On the shear modulus and elastic constant C33 of crystals of three elements

The table lists shear modulus and elastic constant C33 for 12 crystals of three elements, calculated with MACE-MPA-0 in MACE.

| crystal | structure | shear modulus (GPa) | C33 (GPa) |
|---|---|---|---|
| NaZnP | P4/nmm | 23 | 78 |
| CrAl2B6 | R-3m | 110 | 458 |
| TiTaAl2 | P4/mmm | 65 | 204 |
| TaAlN2 | P-3m1 | 151 | 585 |
| YGaN2 | P4/mmm | 87 | 271 |
| Hg5Se2S3 | R3m | 13 | 76 |
| TiAlCu | I4mm | 66 | 200 |
| NiIrRu2 | I4/mmm | 169 | 495 |
| TiAlN2 | P3m1 | 70 | 196 |
| Zn4Al7Ga | R3m | 23 | 99 |
| Ta3Nb5N8 | P3m1 | 173 | 791 |
| YCuO2 | R-3m | 38 | 257 |

Ta3Nb5N8 shows the highest shear modulus here (173 GPa), while Hg5Se2S3 shows the lowest (13 GPa). A higher elastic constant C33 mostly goes with a higher shear modulus. One case against the tendency is YCuO2 versus TiAlN2: elastic constant C33 257 GPa against 196 GPa, but shear modulus 38 GPa against 70 GPa, so the shear modulus of YCuO2 is lower. For the 3 entries that contain tantalum, the mean shear modulus comes to 130 GPa, compared with 67 GPa for the rest.